In this exercise we work with 17 crystals that contain yttrium, whose band gaps were computed at the HSE06 level in Quantum ESPRESSO. Before these calculations, all structures were relaxed with a different method, r2SCAN. Unlike the other columns, the mean atomic mass comes from the chemical formula, not from the calculations.

| crystal | band gap (eV) | mean atomic mass (u) |
|---|---|---|
| YSc2N3 (P2_1/m) | 0.954 | 36.81 |
| YAlO3 (P3m1) | 4.378 | 32.78 |
| Y2Si2O7 (C2/m) | 6.538 | 31.45 |
| NaLiY2S4 (C2/m) | 3.133 | 42.00 |
| NaLiY2S4 (P-1) | 2.901 | 42.00 |
| YScO3 (P2_1/m) | 5.761 | 36.37 |
| CsRbNaYCl6 (F-43m) | 6.515 | 54.30 |
| YScC3N6 (Cm) | 3.167 | 23.09 |
| YN (P6_3/mmc) | 1.680 | 51.46 |
| YScO3 (P3m1) | 5.278 | 36.37 |
| YAgO2 (R-3m) | 3.776 | 57.19 |
| YH2Cl (P6/mmm) | 1.176 | 31.59 |
| Y3Sc2BN6 (P2/m) | 1.330 | 37.62 |
| NaYO2 (R-3m) | 5.932 | 35.97 |
| YCuO2 (R-3m) | 4.090 | 46.11 |
| CsKNaYCl6 (F-43m) | 6.357 | 49.66 |
| Y3Sc2AlN6 (P2/m) | 1.226 | 38.97 |

Of all entries, Y2Si2O7 shows the largest band gap (6.538 eV), while YSc2N3 shows the smallest (0.954 eV). Plotted against each other, mean atomic mass and band gap would show no clear trend in this table. For YSc2N3 the mean atomic mass is 36.81 u, for YScO3 (P3m1) it is 36.37 u, nearly equal. Their band gap, however, is 0.954 eV and 5.278 eV respectively. Among the crystals, 5 contain nitrogen. Their mean band gap is 1.671 eV, while that of the others is 4.653 eV.